For 15 crystals that contain lead, the table gives the formation energy and volume per atom as calculated with HSE06 in the unnamed code.

| crystal | structure | formation energy (eV/atom) | volume per atom (Å³) |
|---|---|---|---|
| SiPbO3 | cubic perovskite | −1.7886 | 10.1 |
| ZrAl2PbO6 | R32 | −2.6048 | 10.4 |
| Ba2CaTi4PbO12 | Fmm2 | −3.0084 | 12.5 |
| SrPbO3 | I4/mcm | −1.6721 | 14.6 |
| TiPbS3 | cubic perovskite | −0.8575 | 21.3 |
| BaTi2PbS6 | P4/mmm | −1.3289 | 21.7 |
| SiPbO4 | F-43m | −1.5454 | 23.8 |
| Pb2SeS | P4/mmm | −0.5771 | 28.0 |
| Sn3Pb | I-42d | 0.1221 | 28.6 |
| SnPb4TeSe4 | R3m | −0.5346 | 29.9 |
| SnPb3 | I-42d | 0.1329 | 31.0 |
| Pb6Te3SeS2 | Pmmm | −0.4537 | 31.3 |
| Sn3PbTe4 | Pm-3m | −0.3140 | 32.7 |
| BaPb5 | P6/mmm | −0.2828 | 33.2 |
| SnPb3Te4 | Pm-3m | −0.4129 | 34.0 |

No crystal in the table exceeds the volume per atom of SnPb3Te4 (34.0 Å³), and none falls below that of SiPbO3 (10.1 Å³). Where the volume per atom is larger, the formation energy is mostly higher too. A counterexample is SnPb3Te4, whose volume per atom of 34.0 Å³ is larger than the 31.0 Å³ of SnPb3, while its formation energy, −0.4129 eV/atom, is lower than the 0.1329 eV/atom found for SnPb3. The 5 crystals that contain oxygen have a mean volume per atom of 14.3 Å³, the others one of 29.2 Å³.